Calculated lattice parameter a and maximum atomic spin moment of crystals of space group P-62m

Using PBE as implemented in GPAW, the lattice parameter a and maximum atomic spin moment of 7 crystals of space group P-62m were calculated. The results are shown below.

| crystal | a (Å) | max. spin moment of an atom (μB) |
|---|---|---|
| Co9Rh2Ir | 4.5083 | 1.8 |
| CuPd2Rh3 | 4.7058 | 0.5 |
| CoWGe | 6.0504 | 0.7 |
| TiCrB | 6.0588 | 0.8 |
| Fe2As | 6.0816 | 2.3 |
| Mn2P | 6.0887 | 2.6 |
| MnFeAs | 6.3856 | 3.0 |

As a rule, though with some exceptions, the crystals with the larger maximum atomic spin moments also have the larger lattice parameters a. For Co9Rh2Ir (maximum atomic spin moment 1.8 μB, lattice parameter a 4.5083 Å) and CoWGe (maximum atomic spin moment 0.7 μB, lattice parameter a 6.0504 Å), the tendency fails: the larger maximum atomic spin moment belongs to Co9Rh2Ir, yet its lattice parameter a is smaller. The maximum atomic spin moment is largest for MnFeAs and smallest for CuPd2Rh3, with values of 3.0 μB and 0.5 μB.